Crystals that contain phosphorus: density, volume per atom and formation energy

For 8 crystals that contain phosphorus, the table gives the density, volume per atom and formation energy as calculated with PET-MAD-S 1.6 in UPET. Mean atomic masses come straight from the formula, not from the calculations.

```
crystal	structure	density (g/cm³)	volume per atom (Å³)	formation energy (eV/atom)	mean atomic mass (u)
ScTaP2	P-6m2	6.90	17.31	-1.1717	72
Ga2In4Sb3As2P	C2	5.48	28.90	-0.2872	95
Ga6SbAs3PN	Cm	5.33	21.03	-0.2831	67
Al3Ga2InPN5	Cm	4.67	12.93	-0.7460	36
Ga3In3AsP5	P3m1	4.64	23.35	-0.4002	65
AlGaIn4P6	Cm	4.31	23.82	-0.4404	62
AlAsPN	Pmm2	3.95	15.44	-0.1465	37
ZnSiP2	R3m	3.37	19.13	-0.2966	39
```

Looking at the volume per atom column, the largest value belongs to Ga2In4Sb3As2P (28.90 Å³) and the smallest to Al3Ga2InPN5 (12.93 Å³). In most cases, a crystal with a higher mean atomic mass also has a larger volume per atom.

ScTaP2 goes against this tendency. Its mean atomic mass is higher than that of AlGaIn4P6 (72 u against 62 u), yet its volume per atom, 17.31 Å³, is smaller than the 23.82 Å³ of AlGaIn4P6. Splitting the table, the 3 crystals that contain nitrogen give a mean volume per atom of 16.47 Å³ and the remaining ones 22.50 Å³.